**Crystals that contain barium: formation energy, maximum zone-centre phonon frequency without LO shift, density and volume per atom**

This page collects calculated formation energy, maximum zone-centre phonon frequency without LO shift, density and volume per atom for 6 crystals that contain barium. The calculations used MACE-MPA-0 as implemented in MACE.

| crystal | structure | formation energy (eV/atom) | max. phonon at Γ, no LO shift (cm⁻¹) | density (g/cm³) | volume per atom (Å³) |
|---|---|---|---|---|---|
| Ba2ZrPbO6 | Fm-3m | -2.62 | 712 | 6.98 | 15.91 |
| BaTiS3 | R3m | -1.63 | 344 | 4.08 | 22.89 |
| BaTiCuO4 | I4mm | -2.07 | 661 | 5.66 | 13.12 |
| Ba2HfTaO6 | P4/mmm | -3.25 | 575 | 8.34 | 14.53 |
| BaMnPbAs | Imm2 | -0.31 | 189 | 6.74 | 29.20 |
| BaHfBi2O6 | R32 | -2.09 | 644 | 8.02 | 17.18 |

The density mostly runs against the formation energy. A crystal whose formation energy is higher usually has a lower density. BaMnPbAs goes against this tendency. Its formation energy is higher than that of BaTiS3 (-0.31 eV/atom against -1.63 eV/atom), yet its density is higher (6.74 g/cm³ against 4.08 g/cm³). BaTiCuO4 and BaHfBi2O6 have nearly the same formation energy (-2.07 eV/atom and -2.09 eV/atom) but clearly different densities (5.66 g/cm³ and 8.02 g/cm³).